### Sheets that contain tellurium: energy above the bulk, band gap and ionisation energy

The table below lists the energy above the bulk, band gap and ionisation energy of 11 sheets that contain tellurium. I calculated all values with rVV10 in VASP.

| crystal | form | energy above the bulk (J/m²) | band gap (eV) | ionisation energy (eV) |
|---|---|---|---|---|
| Sc4Te5Se | single layer | 0.37 | 0.42 | 5.35 |
| Cr2SiGeTe6 | 2 layers | 0.39 | 0.42 | 5.14 |
| GeBiTe3 | 2 layers | 0.38 | 0.44 | 5.18 |
| HfTiGe2Te8 | single layer | 0.46 | 0.46 | 4.80 |
| InGeTe3 | single layer | 0.36 | 0.69 | 5.36 |
| ThTe2I2 | 3 layers | 0.31 | 0.73 | 5.46 |
| YSiTe3 | 3 layers | 0.34 | 0.77 | 5.65 |
| Bi2Te3 | single layer | 0.40 | 0.80 | 5.51 |
| WMoTe4 | 3 layers | 0.48 | 0.86 | 4.85 |
| WTe2 | 2 layers | 0.46 | 0.95 | 4.79 |
| SiTe2 | single layer | 0.35 | 1.12 | 5.13 |

The highest ionisation energy in the table belongs to YSiTe3 (5.65 eV), the lowest to WTe2 (4.79 eV). Crystals with a higher ionisation energy mostly have a lower energy above the bulk. Among the exceptions I count Bi2Te3 and SiTe2. Here the crystal with the higher ionisation energy, Bi2Te3 (5.51 eV against 5.13 eV), has the higher energy above the bulk (0.40 J/m² against 0.35 J/m²).